# A table of distance to the site's neighbours and change in volume per atom for point defects in crystals that contain gallium

The table lists the distance to the site's neighbours and change in volume per atom of 12 point defects in crystals that contain gallium, which I calculated with MACE-MPA-0 in MACE.

| crystal | crystal structure | defect | mean distance to neighbours (Å) | change in volume (%) |
|---|---|---|---|---|
| Ga3InAs3P | Pm | S-doped, cell of 32 atoms | 2.5691 | −0.801 |
| InGaZnO4 | R3m | Al-doped, cell of 28 atoms | 1.8303 | −0.915 |
| Ga | Cmce | Si-doped, cell of 32 atoms | 2.6690 | −0.463 |
| Ga4GeO8 | C2/m | Zn-doped, cell of 26 atoms | 2.0976 | 0.857 |
| Ga5Ni | I4/mcm | Cu-doped, cell of 24 atoms | 2.6381 | 1.531 |
| AlGa3P2N2 | P3m1 | 25% S | 2.4452 | 8.353 |
| AlGa2In2N5 | Imm2 | 20% C | 2.0673 | 1.835 |
| Rb2KGaF6 | Fm-3m | Cs-doped, cell of 40 atoms | 2.6690 | 4.694 |
| Al3GaB2P6 | Cm | Ge-doped, cell of 36 atoms | 2.3297 | −0.310 |
| GaN | wurtzite | 25% Zn | 2.0229 | 2.017 |
| Zn3GaInO6 | R3m | Cd-doped, cell of 44 atoms | 2.3138 | 0.556 |
| AlGa3O6 | R3 | Cd-doped, cell of 40 atoms | 2.2309 | 3.805 |

The 4 crystals that contain oxygen have a mean distance to the site's neighbours of 2.1181 Å, the others one of 2.4263 Å. There is no clear pattern connecting the change in volume per atom with the distance to the site's neighbours in these data.